# Calculated formation energy, volume per atom and density of crystals of space group C2/m

Here we collect calculated formation energy, volume per atom and density for 7 crystals of space group C2/m. The calculations used PBE and were run in VASP.

| crystal | formation energy (eV/atom) | volume per atom (Å³) | density (g/cm³) |
|---|---|---|---|
| Ni5Au2 | 0.09 | 12.9 | 12.6 |
| SiGe3Sn2N8 | 0.06 | 11.2 | 6.3 |
| Sc3Ga2N5 | −1.10 | 10.9 | 5.2 |
| HfTiMo2S8 | −0.94 | 19.5 | 4.8 |
| Zr2HfMoS8 | −1.25 | 22.4 | 4.4 |
| Mg4ZnPd | −0.30 | 18.7 | 4.0 |
| Ca4NbSbS8 | −1.27 | 24.9 | 3.0 |

- The volume per atom ranges from 10.9 Å³ for Sc3Ga2N5 to 24.9 Å³ for Ca4NbSbS8.
- The density and the volume per atom tend to move in opposite directions here: a higher density usually comes with a smaller volume per atom.
- Compare Ni5Au2 with Sc3Ga2N5. Although Ni5Au2 has the higher density (12.6 g/cm³ versus 5.2 g/cm³), its volume per atom of 12.9 Å³ is larger than the 10.9 Å³ of Sc3Ga2N5.
- Even though its atoms take up more room, Ni5Au2 ends up denser than Sc3Ga2N5. The reason is simply that the average atom in Ni5Au2 is heavier, at 98 u compared with 34 u.
- The mean volume per atom is 22.3 Å³ for the 3 crystals that contain sulfur and 13.4 Å³ for all others.